The table below gives the minimum direct gap, ionisation energy and electron affinity of 7 films that contain iodine, calculated with LDA in VASP 6.6.1. The crystal structures were relaxed beforehand with a different method, PBEsol.

| crystal | crystal structure | film | minimum direct gap (eV) | ionisation energy (eV) | electron affinity (eV) |
|---|---|---|---|---|---|
| Li3ICl2(110) | I4/mmm | 13.7 Å | 4.7 | 6.35 | 1.81 |
| BaIF(100) | P4/nmm | 13.8 Å | 3.7 | 5.38 | 1.70 |
| Cs3I2Br(110) | P4/mmm | 6.3 Å | 3.6 | 5.32 | 1.76 |
| PbI2(001) | rutile | 11.8 Å | 1.9 | 6.04 | 4.26 |
| CsI3(010) | Pnma | 10.2 Å | 1.8 | 5.76 | 4.01 |
| Mg2AsI(11-20) | P3m1 | 8.2 Å | 1.2 | 5.10 | 3.97 |
| CsRbSiI5Br(010) | Imm2 | 15.9 Å | 0.2 | 5.76 | 5.53 |

In most cases, going to a crystal with a larger electron affinity brings a smaller minimum direct gap. The tendency does not hold everywhere. Take PbI2(001) and Mg2AsI(11-20): PbI2(001) has the larger electron affinity, 4.26 eV against 3.97 eV, but its minimum direct gap of 1.9 eV is larger than the 1.2 eV of Mg2AsI(11-20).